Distance to the site's neighbours and maximum gap near the Fermi level across point defects in crystals that contain tin, calculated values

I ran r2SCAN+D3(BJ) calculations in VASP 6.6.1 for 10 point defects in crystals that contain tin and collected their distance to the site's neighbours and maximum gap near the Fermi level in the table below.

```
crystal,crystal structure,defect,mean distance to neighbours (Å),max. gap near the Fermi level (eV)
Ga2SnI6,R3,"Bi-doped, cell of 36 atoms",3.2779,1.833
TiSnSeS3,P3m1,"Zr-doped, cell of 36 atoms",2.6115,0.203
TiSn2Se2S4,P3m1,12.5% Al,2.5066,0.229
HfSnSe3S,P3m1,"Te-doped, cell of 24 atoms",2.8660,0.703
HfSnSeS3,P3m1,"Cl-doped, cell of 24 atoms",2.6548,0.983
BaSnF4,P4/nmm,"Pb-doped, cell of 24 atoms",2.3241,3.574
HfSn4Se10,P-3m1,8.33% Bi,2.8394,0.394
SnS2,R-3m,"Ir-doped, cell of 36 atoms",2.3885,1.190
SnSe2,CdI2 type,"Ca-doped, cell of 27 atoms",2.8647,0.484
ZrSnSe3S,P3m1,"Al-doped, cell of 24 atoms",2.5839,0.651
```

I find the largest distance to the site's neighbours for Bi-doped Ga2SnI6, 3.2779 Å, and the smallest distance to the site's neighbours for Pb-doped BaSnF4, 2.3241 Å. There is no consistent pattern linking distance to the site's neighbours to maximum gap near the Fermi level among these entries.